## Table: band gap and formation energy for crystals that contain oxygen

Here we collect 10 crystals that contain oxygen and their band gap and formation energy. Every value was calculated with PBEsol, using VASP.

| crystal | structure | band gap (eV) | formation energy (eV/atom) |
|---|---|---|---|
| Sr2LaNbO6 | P4/mmm | 0.00 | −2.79 |
| TaSnPb2O6 | P4/mmm | 0.00 | −1.80 |
| Ni3Sn2O2 | R-3m | 0.00 | −0.54 |
| ScAlGa2O6 | P4/mmm | 0.00 | −1.57 |
| Sr2TiPtO6 | I4/m | 0.97 | −2.46 |
| InAgW2O8 | P2 | 1.31 | −1.83 |
| Sr2ZrTi2SnPb2O12 | I4mm | 1.78 | −2.64 |
| Ta2NbSbO10 | Cm | 2.23 | −2.49 |
| Ba2SrZr3O9 | Cmm2 | 3.19 | −3.40 |
| BaHfAl2O6 | Imm2 | 3.84 | −3.09 |

On the whole, the band gap and the formation energy move in opposite directions: a larger band gap tends to come with a lower formation energy. The trend breaks for InAgW2O8 and Sr2LaNbO6. InAgW2O8 has a band gap of 1.31 eV and Sr2LaNbO6 one of 0.00 eV, yet the formation energy is −1.83 eV/atom for InAgW2O8 and −2.79 eV/atom for Sr2LaNbO6, so higher for InAgW2O8.